Here you will find calculated values of the change in volume per atom and substitution energy for 6 scandium-doped crystals. The calculations were done with r2SCAN in VASP.

| crystal | crystal structure | defect | change in volume (%) | substitution energy (eV) |
|---|---|---|---|---|
| Nb2PC | P6_3/mmc | Sc-doped, cell of 32 atoms | 0.438 | -0.920 |
| YZrHCl | R3m | Sc-doped, cell of 28 atoms | -1.522 | -0.106 |
| ZrTa2C3 | P-3m1 | Sc-doped, cell of 24 atoms | -0.411 | -0.067 |
| Hf2Ge | I4/mcm | Sc-doped, cell of 24 atoms | 0.431 | 0.259 |
| SrTiO3 | I4/mcm | Sc-doped, cell of 40 atoms | 1.934 | 1.944 |
| NiSi2 | fluorite | Sc-doped, cell of 24 atoms | 5.803 | 2.730 |

As a general tendency, the substitution energy is higher where the change in volume per atom is larger. Sc-doped Nb2PC and Sc-doped ZrTa2C3 go against this tendency. The change in volume per atom of Sc-doped Nb2PC (0.438 %) is larger than that of Sc-doped ZrTa2C3 (-0.411 %), yet its substitution energy (-0.920 eV) is lower than the substitution energy of Sc-doped ZrTa2C3 (-0.067 eV). The highest substitution energy in the table belongs to Sc-doped NiSi2, at 2.730 eV. The lowest belongs to Sc-doped Nb2PC, at -0.920 eV. All defects are treated as neutral. Their energies refer to atoms exchanged with the pure elements.